Using CP2K, the electron affinity, ionisation energy and band gap of the 10 films with (010) faces collected in this table were computed with PBEsol. Before these calculations, the structures had been relaxed with r2SCAN.

| crystal | crystal structure | film | electron affinity (eV) | ionisation energy (eV) | band gap (eV) |
|---|---|---|---|---|---|
| Ge2SiN4(010) | P2_1/m | 4.5 Å | 5.5 | 6.0 | 0.533 |
| TaVO5(010) | P2_1/m | 7.4 Å | 5.0 | 6.7 | 1.639 |
| Nb2O5(010) | Pmmn | 12.9 Å | 4.6 | 5.9 | 1.284 |
| TaNbO5(010) | P2_1/m | 7.7 Å | 4.2 | 6.5 | 2.377 |
| Al2Se3(010) | Cc | 10.0 Å | 4.1 | 5.9 | 1.729 |
| AlGa2InP4(010) | Cm | 9.8 Å | 4.0 | 5.6 | 1.541 |
| Ga4CdBi4S(010) | R3m | 8.9 Å | 3.8 | 4.3 | 0.496 |
| MgHf2O5(010) | Cmcm | 10.3 Å | 3.6 | 7.1 | 3.492 |
| ZrHfO4(010) | Pc | 15.7 Å | 3.4 | 7.3 | 3.830 |
| YNbO4(010) | C2/c | 5.5 Å | 3.1 | 7.2 | 4.061 |

Moving to entries with a higher ionisation energy, one usually finds that the band gap is larger as well. One deviation concerns Ge2SiN4(010) and AlGa2InP4(010), where the ionisation energy is higher for Ge2SiN4(010) (6.0 eV, compared with 5.6 eV for AlGa2InP4(010)) but the band gap of Ge2SiN4(010) (0.533 eV) is smaller than that of AlGa2InP4(010) (1.541 eV). Averaged over the 6 entries that contain oxygen, the ionisation energy is 6.8 eV, whereas the remaining crystals average 5.5 eV.